### Substitution energy, change in volume per atom, maximum gap near the Fermi level and distance to the site's neighbours for point defects in crystals that contain oxygen

The table below lists the substitution energy, change in volume per atom, maximum gap near the Fermi level and distance to the site's neighbours of 8 point defects in crystals that contain oxygen, calculated at the r2SCAN level with VASP 6.6.1.

```
crystal	crystal structure	defect	substitution energy (eV)	change in volume (%)	max. gap near the Fermi level (eV)	mean distance to neighbours (Å)
KLaHf2O6	I-42m	Na-doped, cell of 40 atoms	0.2	-0.571	4.590	3.13
Sr2ZrTiO6	I4/m	La-doped, cell of 30 atoms	-0.3	0.316	3.426	2.81
LiIO3	P6_3	Pb-doped, cell of 30 atoms	4.9	12.187	2.937	2.47
Pb3O4	Pbam	Ge-doped, cell of 28 atoms	0.3	-0.079	1.200	2.45
Na2TaO3	C2/m	Ca-doped, cell of 36 atoms	-0.2	0.585	2.548	2.36
MgZnO2	P4/mmm	In-doped, cell of 32 atoms	5.0	4.248	1.897	2.20
MgZn2O3	R3	Cu-doped, cell of 24 atoms	2.6	-0.140	0.797	1.98
PbAs2O6	P-31m	Ti-doped, cell of 27 atoms	-4.3	-1.457	2.373	1.96
```

Of the crystals listed, Na-doped KLaHf2O6 has the largest distance to the site's neighbours (3.13 Å) and Ti-doped PbAs2O6 the smallest (1.96 Å). There is a general tendency for the maximum gap near the Fermi level to be larger where the distance to the site's neighbours is larger. Ge-doped Pb3O4 and Ti-doped PbAs2O6 are an exception: the distance to the site's neighbours of Ge-doped Pb3O4 is larger (2.45 Å against 1.96 Å), but its maximum gap near the Fermi level of 1.200 eV is smaller than that of Ti-doped PbAs2O6 (2.373 eV). Pb-doped LiIO3 and Ge-doped Pb3O4 have nearly the same distance to the site's neighbours (2.47 Å and 2.45 Å) but clearly different maximum gaps near the Fermi level (2.937 eV and 1.200 eV). Energies are for neutral defects, referenced to the pure elements as the source and sink of atoms.